## Calculated values of substitution energy and change in volume per atom across point defects in crystals that contain silicon

For 10 point defects in crystals that contain silicon, we calculated the substitution energy and change in volume per atom with SevenNet-0, using SevenNet, and the results are collected in the table below.

| crystal | crystal structure | defect | substitution energy (eV) | change in volume (%) |
|---|---|---|---|---|
| Ti2SiGe | Pmmm | Al-doped, −1.2% biaxial strain in the (100) plane, cell of 32 atoms | −0.61 | 0.85 |
| NiSi2 | fluorite | W-doped, cell of 48 atoms | 1.10 | 1.95 |
| Ta2Si | I4/mcm | Nb-doped, cell of 24 atoms | −0.05 | 0.09 |
| Mg2SiO4 | spinel | Al-doped, cell of 28 atoms | 1.52 | 1.92 |
| Si2GeN4 | Pm | Ga-doped, cell of 28 atoms | 0.60 | 0.86 |
| FeCo2Si | Heusler | Ru-doped, cell of 32 atoms | 0.17 | 1.07 |
| AlCuSi2O6 | C2/c | Hg-doped, cell of 40 atoms | 7.11 | −0.47 |
| Mg2Si | antifluorite | Sb-doped, cell of 48 atoms | −0.49 | 1.38 |
| BaSrSi4 | P2/m | Ge-doped, cell of 24 atoms | −0.12 | 0.83 |
| Si3GeSnC3 | P3m1 | Sb-doped, cell of 32 atoms | 0.15 | 0.97 |

Across these crystals, knowing the substitution energy says little about the change in volume per atom. The substitution energy ranges from −0.61 eV for Al-doped Ti2SiGe up to 7.11 eV for Hg-doped AlCuSi2O6.

All defects considered are neutral, with energies given for atoms exchanged with the pure elements.